The values in the table are the elastic constant C44 and minimum optical phonon frequency of 7 crystals that contain gallium, each calculated with PET-OMat-S in UPET 0.3.1.

| crystal | C44 (GPa) | min. optical phonon at Γ (cm⁻¹) |
|---|---|---|
| ScAl2Ga3N6 (P31m) | 87 | 167.6 |
| AlGa2Sb2P (I-4m2) | 40 | 58.2 |
| AlGa2Sb3 (P3m1) | 26 | 43.5 |
| Ga4CuIr (I422) | 21 | 84.8 |
| Ga4InSb3N2 (R3m) | 20 | 19.9 |
| GaInBiSb (R3m) | 15 | 24.0 |
| SrGaAg2 (R-3m) | 11 | 24.4 |

Broadly, the crystals with the higher elastic constants C44 were also those with the higher minimum optical phonon frequencies. Not every pair followed this tendency. Ga4InSb3N2 had the higher elastic constant C44 (20 GPa against 11 GPa for SrGaAg2), yet its minimum optical phonon frequency was lower: 19.9 cm⁻¹ against 24.4 cm⁻¹. Averaged over the 3 crystals that contain aluminium, the elastic constant C44 came to 51 GPa. For the others it was 17 GPa. Among these crystals, ScAl2Ga3N6 had the highest elastic constant C44, at 87 GPa, and SrGaAg2 the lowest, at 11 GPa.

Whether every one of these crystals could be made was not something the calculations could answer. Some were known only on paper.